**Crystals that contain selenium and their minimum direct gaps**

The table below holds 8 crystals that contain selenium. Its columns give the minimum direct gaps. The values come from calculations with WC in Elk. Before these calculations, all structures had been relaxed with PBE. The mean atomic mass follows from the formula, not from the calculations.

```
crystal    structure  minimum direct gap (eV)  mean atomic mass (u)
Pb2SeS          R-3m                     0.36                131.36
CaHgPbSe3        P-6                     0.68                114.13
Ag2SeBr6       Fm-3m                     0.86                 86.02
MgCdSe2         P3m1                     1.15                 73.66
MgPb2SeS2       Immm                     1.27                 96.97
CaHgGeSe3        P-6                     1.38                 91.70
MgCdSeS         P3m1                     1.48                 61.94
K2SeBr6        Fm-3m                     1.91                 70.73
```

Crystals with a larger minimum direct gap mostly have a lower mean atomic mass. This is a tendency, not a strict rule. An exception appears with MgPb2SeS2 and Ag2SeBr6. Of the two, MgPb2SeS2 has the larger minimum direct gap: 1.27 eV versus 0.86 eV. Its mean atomic mass, however, is higher: 96.97 u versus 86.02 u. Of all crystals in the table, K2SeBr6 has the largest minimum direct gap, at 1.91 eV. The smallest minimum direct gap belongs to Pb2SeS, at 0.36 eV. Among the crystals that contain lead, 3 in all, the mean minimum direct gap is 0.77 eV. Among the remaining ones it is 1.36 eV.